For 18 crystals that contain oxygen, the density, formation energy and band gap were obtained from LAK calculations in VASP and are collected in the following table. The mean atomic mass in the table is not a result of the calculations but follows directly from the chemical formula.

| crystal | structure | mean atomic mass (u) | density (g/cm³) | formation energy (eV/atom) | band gap (eV) |
|---|---|---|---|---|---|
| Li8SiGeO8 | Amm2 | 15.8 | 2.8 | -2.394 | 5.38 |
| CsBrO3 | R3m | 52.2 | 4.4 | -0.833 | 4.50 |
| KBrO3 | R3m | 33.4 | 3.3 | -0.803 | 4.13 |
| SrZrO3 | R3m | 45.4 | 5.2 | -3.615 | 4.09 |
| Sr2CdSi2O7 | P-42_1m | 38.0 | 4.2 | -2.993 | 3.95 |
| NaTaO3 | R3c | 50.4 | 7.0 | -3.009 | 3.90 |
| SrTaSbO6 | F-43m | 54.0 | 6.6 | -2.711 | 3.83 |
| Ba2TiSnO6 | Fm-3m | 53.7 | 6.5 | -3.011 | 3.35 |
| LuTaO4 | Cmmm | 70.0 | 8.9 | -3.523 | 3.25 |
| YTaO4 | Cmmm | 55.6 | 6.8 | -3.520 | 3.23 |
| SrCaTi2O6 | Fm-3m | 31.9 | 4.4 | -3.481 | 2.46 |
| Hf2SiGeO8 | C2/m | 48.8 | 7.6 | -3.022 | 2.42 |
| K2TaNbO6 | Fm-3m | 44.8 | 5.7 | -2.959 | 2.35 |
| PbTiO3 | cubic perovskite | 60.6 | 8.0 | -2.653 | 2.20 |
| Cs2TaNbO6 | Fm-3m | 63.6 | 7.4 | -2.629 | 2.03 |
| Sr2AgSbO6 | I4/m | 50.1 | 6.0 | -2.015 | 0.92 |
| La2AlBiO6 | P4/mmm | 61.0 | 7.0 | -2.616 | 0.00 |
| Ag6SbAsO8 | P23 | 60.7 | 6.4 | -0.906 | 0.00 |

The lowest density is obtained for Li8SiGeO8, with 2.8 g/cm³, and the highest for LuTaO4, with 8.9 g/cm³. In most cases, the mean atomic mass is higher where the density is higher. A deviation is observed for Hf2SiGeO8 compared with Ag6SbAsO8. Its density is higher (7.6 g/cm³ against 6.4 g/cm³), but its mean atomic mass (48.8 u) is lower than that of Ag6SbAsO8 (60.7 u). The lower density of Ag6SbAsO8 compared with Hf2SiGeO8 arises entirely from the larger volume per atom of Ag6SbAsO8, 15.849 Å³ against 10.652 Å³. The heavier atoms of Ag6SbAsO8 are outweighed by this difference in volume, as the density equals the mean atomic mass over the volume per atom. The 6 crystals that contain tantalum have a mean density of 7.1 g/cm³, compared with 5.5 g/cm³ for the others.